### Computed values of minimum direct gaps for crystals of space group C2

The table below lists the minimum direct gaps of 9 crystals of space group C2, as I calculated them with HSE06 in VASP 6.6.1. For the structures I relied on a prior relaxation with PBE. The mean atomic mass is listed for reference and follows from the formula alone.

| crystal | minimum direct gap (eV) | mean atomic mass (u) |
|---|---|---|
| YScSi2O7 | 6.688 | 27.5 |
| GeC2O6 | 6.629 | 21.4 |
| TiSi2O6 | 5.922 | 22.2 |
| Si2SnO6 | 5.250 | 30.1 |
| Li2Al2TeSe3 | 3.519 | 54.0 |
| Al2Cu2Se3S | 2.300 | 56.3 |
| Ga2AsP | 1.757 | 61.3 |
| Al2Au2TeSe3 | 1.723 | 101.6 |
| BiSbTe3 | 0.923 | 142.7 |

No crystal here has a minimum direct gap above that of YScSi2O7 (6.688 eV) or below that of BiSbTe3 (0.923 eV). As a rule, the minimum direct gap falls as the mean atomic mass rises in this table, though not in every case. I note YScSi2O7 and GeC2O6 as one departure from the rule. The mean atomic mass of YScSi2O7 (27.5 u) is higher than that of GeC2O6 (21.4 u), and still its minimum direct gap, 6.688 eV, is larger than 6.629 eV.